Films with (001) faces and their density of states near the Fermi level and work function

We calculated the density of states near the Fermi level and work function of 14 films with (001) faces with r2SCAN in VASP. The results are collected in the table below. The structures used here are not relaxed with the same method. They were relaxed earlier with PBE.

| crystal | crystal structure | film | DOS within 0.2 eV of the Fermi level (states/eV per atom) | work function (eV) |
|---|---|---|---|---|
| CuF2(001) | P2_1/c | 9.4 Å | 0.73 | 7.53 |
| Pt(001) | fcc | 15.9 Å | 1.87 | 5.76 |
| VPt2(001) | Immm | 12.6 Å | 1.12 | 5.25 |
| TaMoO4(001) | P2_1/c | 5.0 Å | 0.51 | 5.23 |
| IrW(001) | Pmma | 19.4 Å | 0.74 | 5.12 |
| WSiGe(001) | Cmcm | 4.6 Å | 0.81 | 4.89 |
| NiSi(001) | P2_13 | 4.5 Å | 0.38 | 4.82 |
| ScAu2(001) | I4/mmm | 17.6 Å | 0.55 | 4.81 |
| NiCu6(001) | C2/m | 7.6 Å | 0.43 | 4.52 |
| Cs2AgF4(001) | I4/mmm | 14.8 Å | 0.46 | 4.43 |
| ZrSi2(001) | Cmcm | 9.2 Å | 0.37 | 4.37 |
| Ta3Si5Ge(001) | C2 | 19.9 Å | 0.50 | 4.29 |
| NbC(001) | rock salt | 13.4 Å | 0.33 | 3.69 |
| TiSi2(001) | Fddd | 8.6 Å | 0.72 | 3.65 |

Of all crystals in the table, CuF2(001) has the largest work function and TiSi2(001) the smallest. Crystals with a larger work function mostly have a higher density of states near the Fermi level as well. This is a tendency, not a strict rule. Compare NiSi(001) and TiSi2(001). NiSi(001) has the larger work function, 4.82 eV against 3.65 eV. Its density of states near the Fermi level, however, is lower: 0.38 states/eV per atom against 0.72 states/eV per atom.